# Effective electron mass, effective hole mass and lattice parameter a, calculated for crystals of space group R3

We calculated effective electron mass, effective hole mass and lattice parameter a for 11 crystals of space group R3 with WC, running SIESTA. The values follow.

```
crystal     electron mass (mₑ)  hole mass (mₑ)  a (Å)
ZnCdSn2O6                 0.16           2.419   5.46
TiZn2PbO6                 0.36           2.048   5.29
AlGaIn2O6                 0.22           1.632   5.24
Al3GaSe6                  0.07           0.491   6.45
ScGa2InS6                 0.39           0.895   6.34
ScAlGaInS6                0.50           1.074   6.34
ScAlGaBiO6                0.65           1.639   5.33
Ag6AsPO6                  0.98           0.926   8.03
Al3GaS6                   0.68           0.662   6.09
NaLiNb2O6                 1.27           2.526   5.36
GaBi3O6                   1.16           1.449   5.88
```

In these data, effective hole mass does not follow effective electron mass in any clear way.